## Table of Debye temperature and effective electron mass for crystals that contain zinc

We have now calculated the Debye temperature and effective electron mass for 11 crystals that contain zinc, using LDA in CP2K 2026.2, and the results are collected in the table.

```
crystal       structure  elastic Debye temperature (K)  electron mass (mₑ)
Ca3ZnO4           Pm-3m                          643.9                0.20
ZnS         zinc blende                          368.6                0.16
Zn2GaAgS4         I-42m                          318.6                0.14
Zn5HgS6            P3m1                          309.1                0.14
ZnO            wurtzite                          390.2                0.14
Zn5TeSe2S2        I-4m2                          295.8                0.11
Zn4TeSe2S         I-42m                          285.3                0.10
Zn4Te3Se           Pmm2                          244.1                0.09
Zn2TeSe            P3m1                          251.5                0.08
ZnCd4Se2S3         Imm2                          226.3                0.08
ZnCd3Se4             Pm                          203.9                0.05
```

Where the effective electron mass is larger, the Debye temperature is usually higher too. A case that breaks the pattern is ZnS next to ZnO. Its effective electron mass is larger, 0.16 mₑ compared with 0.14 mₑ, and still its Debye temperature is lower, 368.6 K compared with 390.2 K. The Debye temperature is highest for Ca3ZnO4 and lowest for ZnCd3Se4, with values of 643.9 K and 203.9 K.